### Computed formation energy and density of states near the Fermi level for crystals that contain tin

Take 9 crystals that contain tin. Their formation energy and density of states near the Fermi level, as listed below, were obtained from PBEsol calculations in VASP. The mean atomic mass is not a calculated result. It follows directly from the formula.

| crystal | formation energy (eV/atom) | DOS within 0.2 eV of the Fermi level (states/eV per atom) | mean atomic mass (u) |
|---|---|---|---|
| Ni2Cu3AgSn2 (Pmm2) | -0.02 | 0.4 | 81.66 |
| Ca3Ce3Sn2 (Pmmm) | -0.28 | 2.5 | 97.25 |
| ScPdSn (half-Heusler) | -0.85 | 0.9 | 90.03 |
| CuAu2Pd3Sn2 (Pmm2) | -0.30 | 0.4 | 126.77 |
| LiSnPb2 (Heusler) | -0.09 | 0.6 | 135.01 |
| CuAg3Sn2 (Immm) | 0.03 | 0.3 | 104.10 |
| In4Sn3Pb (I-42m) | 0.04 | 0.5 | 127.83 |
| CdAu2Sn (F-43m) | 0.02 | 0.4 | 156.26 |
| Si7Sn (P3m1) | 0.09 | 0.1 | 39.41 |

In the table, Si7Sn has the highest formation energy. That value is 0.09 eV/atom. At the other end sits ScPdSn, with -0.85 eV/atom. Put the formation energy next to the density of states near the Fermi level. Where the formation energy is higher, the density of states near the Fermi level is mostly lower. Not every pair follows this. For LiSnPb2, the formation energy is -0.09 eV/atom, above the -0.30 eV/atom of CuAu2Pd3Sn2. But the density of states near the Fermi level of LiSnPb2 is 0.6 states/eV per atom, which is higher than the 0.4 states/eV per atom of CuAu2Pd3Sn2.